The 11 nickel vacancies considered here were each calculated with EAM, using LAMMPS, and their outward shift of the neighbours and maximum shift of a host atom are collected in the table.

```
crystal     crystal structure                                                                 defect  mean outward shift of neighbours (Å)  max. shift of a host atom (Å)
TaNi5                   F-43m                            Ni vacancy (16-fold site), cell of 23 atoms                                 0.010                           0.03
Fe2Ni                  I4/mmm  Ni vacancy, −0.5% biaxial strain in the (001) plane, cell of 26 atoms                                -0.015                           0.04
Fe3CoNi8                 Cmmm                             Ni vacancy (site 2 of 3), cell of 23 atoms                                -0.029                           0.05
FeCoNi6                P4/mmm             Ni vacancy (next to 2 Co, 2 Fe and 8 Ni), cell of 31 atoms                                -0.031                           0.05
FeNi4                    I4/m                                           Ni vacancy, cell of 29 atoms                                -0.032                           0.06
NiCu                   P4/nmm                                           Ni vacancy, cell of 31 atoms                                -0.033                           0.04
Al3Ni2                  P-3m1                                           Ni vacancy, cell of 29 atoms                                -0.035                           0.23
Al5Ni2               P6_3/mmc                             Ni vacancy (9-fold site), cell of 27 atoms                                -0.048                           0.11
Fe2Co2NiPt               P4mm                                           Ni vacancy, cell of 23 atoms                                -0.051                           0.10
Fe4Co3Ni               I4/mmm                                           Ni vacancy, cell of 31 atoms                                -0.075                           0.09
ZrNi5                   F-43m                             Ni vacancy (6-fold site), cell of 23 atoms                                -0.229                           0.29
```

The maximum shift of a host atom ranges from 0.03 Å for the Ni vacancy in TaNi5 to 0.29 Å for the Ni vacancy in ZrNi5. In the majority of cases, the crystals of larger maximum shift of a host atom are those of smaller outward shift of the neighbours.

The Ni vacancy in Al3Ni2 and the Ni vacancy in Fe4Co3Ni go against this tendency. The Ni vacancy in Al3Ni2 has the larger maximum shift of a host atom of the two (0.23 Å against 0.09 Å). Yet its outward shift of the neighbours is larger: -0.035 Å against -0.075 Å. Another departure is seen for the Ni vacancy in Fe3CoNi8 relative to the Ni vacancy in NiCu, where a larger maximum shift of a host atom of 0.05 Å, against 0.04 Å, is accompanied by an outward shift of the neighbours that is larger (-0.029 Å as opposed to -0.033 Å for the Ni vacancy in NiCu). The 6 crystals that contain iron have a mean maximum shift of a host atom of 0.07 Å, compared with 0.14 Å for the remaining ones.